Below are band gap and effective hole mass of 6 crystals that contain titanium. The values come from MS2 calculations run in VASP 6.6.1. Structures were relaxed beforehand with r2SCAN. The mass column is derived from the formula alone.

```
crystal,structure,band gap (eV),mean atomic mass (u),hole mass (mₑ)
LaTiNO2,Pmma,1.05,46.6,0.49
ZrTiO4,P2_12_12,3.12,33.8,1.61
ZrHfTi2O8,Pm,3.47,41.1,1.90
Li4TiCO6,C2,4.58,15.3,1.98
ZrHf2TiO8,C2/m,2.88,52.0,2.14
ZrHfTi2O8,Cmm2,2.67,41.1,2.26
```

Of all entries, Li4TiCO6 shows the largest band gap (4.58 eV) and LaTiNO2 the smallest (1.05 eV). As a rule, the mean atomic mass is lower in crystals whose band gap is larger. Compare ZrHfTi2O8 (Pm) and ZrTiO4: band gap is 3.47 eV and 3.12 eV, mean atomic mass is 41.1 u and 33.8 u. So ZrHfTi2O8 (Pm) has the larger band gap but the higher mean atomic mass.